# Debye temperature and elastic constant C13 of crystals of two elements

For 8 crystals of two elements, the Debye temperature and elastic constant C13 were calculated with SevenNet-0. The calculations were done in SevenNet. The table shows the results.

```
crystal,elastic Debye temperature (K),C13 (GPa)
CoCu7 (P-6m2),269,60.35
Au4Ru (R-3m),154,89.97
Cd4Ag5 (I4/mmm),149,64.87
V2Mo (P6_3/mmc),256,206.67
MgB2 (P6/mmm),815,50.60
TaB2 (P6/mmm),451,202.15
CoNi8 (I4/mmm),453,191.51
Ni2Mo (P6_3/mmc),388,178.63
```

The Debye temperature does not show a clear connection to the elastic constant C13 here. Among these crystals, the elastic constant C13 is highest for V2Mo, with 206.67 GPa. It is lowest for MgB2, with 50.60 GPa.